Below are the change in volume per atom and distance to the site's neighbours of 12 cobalt-doped crystals that contain nitrogen. They were calculated with MACE-MPA-0. The program was MACE.

\begin{tabular}{lrrrr}
\hline
crystal & crystal structure & defect & change in volume (\%) & mean distance to neighbours (Å) \\
\hline
NbN & WC type & Co-doped, cell of 36 atoms & -0.647 & 2.29 \\
Sc3In2N5 & C2/m & Co-doped, cell of 30 atoms & -1.840 & 2.26 \\
Zr2HfCrN4 & R3m & Co-doped, cell of 32 atoms & 0.655 & 2.22 \\
Sc2AlIn2N5 & R3m & Co-doped, cell of 40 atoms & 0.372 & 2.22 \\
Sc2Al2InN5 & R3m & Co-doped, cell of 40 atoms & 0.330 & 2.14 \\
Sc3GaN4 & R-3m & Co-doped, cell of 32 atoms & -0.842 & 2.13 \\
Li4NCl & C2/m & Co-doped, −1.5\% biaxial strain in the (10-10) plane, cell of 24 atoms & -0.951 & 2.11 \\
VMoN2 & P6\_3/mmc & Co-doped, cell of 32 atoms & -0.701 & 2.08 \\
Al3BN4 & P-43m & Co-doped, cell of 32 atoms & 3.220 & 2.02 \\
AlN & zinc blende & Co-doped, cell of 54 atoms & -0.465 & 1.98 \\
Si2N2O & Cmc2\_1 & Co-doped, cell of 40 atoms & 1.081 & 1.88 \\
GaInSbN & R3m & Co-doped, cell of 28 atoms & -3.449 & 1.81 \\
\hline
\end{tabular}

The largest change in volume per atom belongs to Co-doped Al3BN4. The smallest change in volume per atom belongs to Co-doped GaInSbN. Sorting these crystals by change in volume per atom gives no clear pattern in the distance to the site's neighbours. 4 crystals in the table contain aluminium. Their mean change in volume per atom is 0.864 %. The mean for the other crystals is -0.837 %.